## Band gaps in a set of crystals that contain oxygen

Using PBE0 in Quantum ESPRESSO 7.5, the band gaps were calculated for 7 crystals that contain oxygen, and these values make up the table below. The crystal structures used here had already been relaxed with PBE before these calculations were carried out. The column for mean atomic mass follows from the formula alone and is therefore not a calculated result.

| crystal | structure | band gap (eV) | mean atomic mass (u) |
|---|---|---|---|
| BaTiO3 | cubic perovskite | 3.89 | 46.64 |
| SiO2 | C222_1 | 7.99 | 20.03 |
| LuYSc2O6 | Pm | 5.46 | 44.98 |
| RbIO4 | F-43m | 4.69 | 46.06 |
| La2LuYO6 | Pm | 6.27 | 63.77 |
| Zr2HfTiO8 | P-4m2 | 4.55 | 44.73 |
| KNbO3 | cubic perovskite | 3.48 | 36.00 |

There is no clear link between the band gap and the mean atomic mass in the data collected here. Of all the crystals in the table, SiO2 has the largest band gap at 7.99 eV, while KNbO3 has the smallest band gap at 3.48 eV.